Computed minimum direct gap and density for a set of crystals of space group Fm-3m that contain fluorine

The following table gathers calculated values of the minimum direct gap and density for 10 crystals of space group Fm-3m that contain fluorine. All of them come from r2SCAN calculations carried out in VASP 6.6.1.

```
crystal    minimum direct gap (eV)  density (g/cm³)
KNa2InF6                       5.5             2.86
Na3GaF6                        6.5             3.25
RbKMg2F6                       8.3             3.69
Rb2KInF6                       6.4             3.83
Na3TlF6                        4.2             4.08
KInAg2F6                       3.2             4.57
Rb2InAgF6                      2.2             4.75
Cs2PbF6                        4.5             4.98
Cs2PtF6                        3.2             5.22
AsF3                           3.1             5.67
```

In this set, no crystal exceeds AsF3 in density (5.67 g/cm³), and none falls below KNa2InF6 (2.86 g/cm³). The density and the minimum direct gap broadly run against each other: where the density is higher, the minimum direct gap is usually smaller. One exception is RbKMg2F6: its density of 3.69 g/cm³ is higher than that of KNa2InF6 (2.86 g/cm³), but its minimum direct gap, 8.3 eV, is larger than the 5.5 eV of KNa2InF6. Likewise, Cs2PbF6 and KInAg2F6 do not follow the general pattern: the density is higher for Cs2PbF6 (4.98 g/cm³) than for KInAg2F6 (4.57 g/cm³), while the minimum direct gap is larger for Cs2PbF6 (4.5 eV) than for KInAg2F6 (3.2 eV). If we separate out the 3 crystals that contain sodium, their mean density comes to 3.40 g/cm³, while the rest average 4.67 g/cm³.